The table below lists the density and band gap of 9 crystals that contain zinc, as calculated with PBE in VASP 6.6.1.

| crystal | density (g/cm³) | band gap (eV) |
|---|---|---|
| Zn5BeO6 (P31m) | 5.286 | 1.2 |
| Mg3ZnCd2Se3S3 (Cm) | 3.806 | 1.6 |
| Zn3Hg3P4 (P-43m) | 7.002 | 0.0 |
| ZnSiO3 (Ibam) | 3.256 | 3.4 |
| ZnCdSnO4 (Pmma) | 6.368 | 0.4 |
| MgZn3F8 (Immm) | 4.293 | 4.0 |
| Zn3Cd2HgS6 (P1) | 4.881 | 1.1 |
| Zn3Ge3Sb4F4 (Imm2) | 5.330 | 0.0 |
| Zn6AlBi (R-3m) | 6.991 | 0.0 |

The highest density in the table was that of Zn3Hg3P4 (7.002 g/cm³), and the lowest was that of ZnSiO3 (3.256 g/cm³). Crystals with a higher density tended to have a smaller band gap. This tendency did not hold for Zn5BeO6 and Zn3Cd2HgS6. Although Zn5BeO6 had the higher density (5.286 g/cm³ against 4.881 g/cm³), its band gap of 1.2 eV was larger than the 1.1 eV of Zn3Cd2HgS6.

With PBE, calculated volumes generally exceed measured ones by a small amount, so the densities come out somewhat low.